Formation energy, volume per atom and density for a set of crystals of space group I-4

Calculated with SevenNet-0+D3(BJ) in SevenNet 0.13.0, the formation energy, volume per atom and density of 17 crystals of space group I-4 are summarized in the following table. Mean atomic masses were taken from the formulas and are not results of the calculations.

| crystal | formation energy (eV/atom) | mean atomic mass (u) | volume per atom (Å³) | density (g/cm³) |
|---|---|---|---|---|
| SiGeSn2O8 | −1.9306 | 38.8 | 10.27 | 6.281 |
| ZrHfTiGeO8 | −3.0056 | 43.2 | 10.62 | 6.752 |
| In2HgSe4 | −0.4558 | 106.6 | 28.43 | 6.225 |
| ZrHfSi2O8 | −3.1977 | 37.8 | 9.83 | 6.392 |
| SrHfTiPbO6 | −2.9595 | 61.7 | 12.95 | 7.912 |
| ZrHf2TiO8 | −3.4441 | 52.0 | 10.94 | 7.895 |
| BaSrNbBiO6 | −2.5308 | 62.3 | 15.43 | 6.701 |
| ZrHfTi2O8 | −3.3247 | 41.1 | 10.67 | 6.397 |
| GaPO4 | −2.1703 | 27.4 | 14.81 | 3.077 |
| BNO4 | −0.8238 | 14.8 | 8.54 | 2.879 |
| Li2GePbTe4 | −0.4250 | 100.5 | 32.76 | 5.095 |
| BPO4 | −2.3650 | 17.6 | 10.59 | 2.765 |
| BaCaW2S8 | −1.1169 | 66.8 | 25.54 | 4.344 |
| ZrHfGeSnO8 | −2.6423 | 49.1 | 11.09 | 7.347 |
| Li2GePbS4 | −0.8520 | 52.7 | 22.94 | 3.819 |
| ZrSi2GeO8 | −2.5268 | 29.0 | 9.32 | 5.169 |
| CsLiTeO4 | −1.5349 | 47.3 | 20.55 | 3.827 |

- There is a clear tendency for the volume per atom to be larger in crystals whose mean atomic mass is higher.
- For ZrHfTiGeO8 and GaPO4, the trend does not hold: the mean atomic mass is 43.2 u for ZrHfTiGeO8 and 27.4 u for GaPO4, whereas the volume per atom is 10.62 Å³ and 14.81 Å³, respectively, so the volume per atom of ZrHfTiGeO8 is smaller.
- Separating the 13 crystals that contain oxygen from the rest gives mean volumes per atom of 11.97 Å³ and 27.42 Å³, respectively.

Whether each of these crystals can actually be made is not established by such calculations. Some are known only on paper.